# Distance to the site's neighbours and substitution energy of point defects in crystals that contain magnesium: calculated values

The following table presents the distance to the site's neighbours and substitution energy of 14 point defects in crystals that contain magnesium, as calculated with SevenNet-0 using SevenNet 0.13.0.

| crystal | crystal structure | defect | mean distance to neighbours (Å) | substitution energy (eV) |
|---|---|---|---|---|
| MgF2 | P4_2/mnm | S-doped, +1.5% biaxial strain in the (001) plane, cell of 24 atoms | 2.3092 | 6.33 |
| Mg3Nb6O11 | P-3m1 | P-doped, cell of 40 atoms | 2.3982 | 4.90 |
| Mg2Zn3O5 | R3m | N-doped, cell of 30 atoms | 2.0100 | 4.56 |
| MgGe2O5 | Pc | N-doped, cell of 32 atoms | 1.8682 | 4.47 |
| Mg2Zn3S5 | R3m | Sb-doped, cell of 40 atoms | 2.6738 | 3.46 |
| MgO | rock salt | Li-doped, cell of 32 atoms | 2.1795 | 2.50 |
| MgCdSeS | Pmm2 | N-doped, cell of 24 atoms | 2.0485 | 2.25 |
| MgZn4Se4S | R3m | As-doped, cell of 30 atoms | 2.5032 | 1.92 |
| MgIBr | – | S-doped, sheet, cell of 36 atoms | 2.4182 | 0.98 |
| MgZn5Te6 | Cm | As-doped, cell of 24 atoms | 2.5022 | 0.97 |
| Ca2Mg3Si | R-3m | Al-doped, cell of 24 atoms | 3.0177 | 0.20 |
| CaMgNi4 | F-43m | Cu-doped, cell of 24 atoms | 2.5033 | 0.07 |
| Mg2Si | antifluorite | Bi-doped, cell of 48 atoms | 2.9928 | -0.06 |
| Mg8SiGe3 | Pm-3m | Ca-doped, cell of 24 atoms | 2.8824 | -0.40 |

- The highest substitution energy in the table belongs to S-doped MgF2, with 6.33 eV. The lowest substitution energy is that of Ca-doped Mg8SiGe3, with -0.40 eV.
- Crystals with a larger distance to the site's neighbours generally have a lower substitution energy, although the relation is not strict.
- A counterexample is provided by Sb-doped Mg2Zn3S5 and S-doped MgIBr. With a distance to the site's neighbours of 2.6738 Å, Sb-doped Mg2Zn3S5 exceeds the 2.4182 Å of S-doped MgIBr in this respect, yet its substitution energy is higher: 3.46 eV, as opposed to 0.98 eV for S-doped MgIBr.
- For P-doped Mg3Nb6O11 the distance to the site's neighbours is 2.3982 Å and for S-doped MgIBr it is 2.4182 Å, almost the same value, while the substitution energy amounts to 4.90 eV for the former and 0.98 eV for the latter.
- On average, the substitution energy is -0.09 eV for the 3 crystals that contain silicon and 2.95 eV for the others.

The defects are treated as neutral, and their energies refer to the exchange of atoms with the pure elements.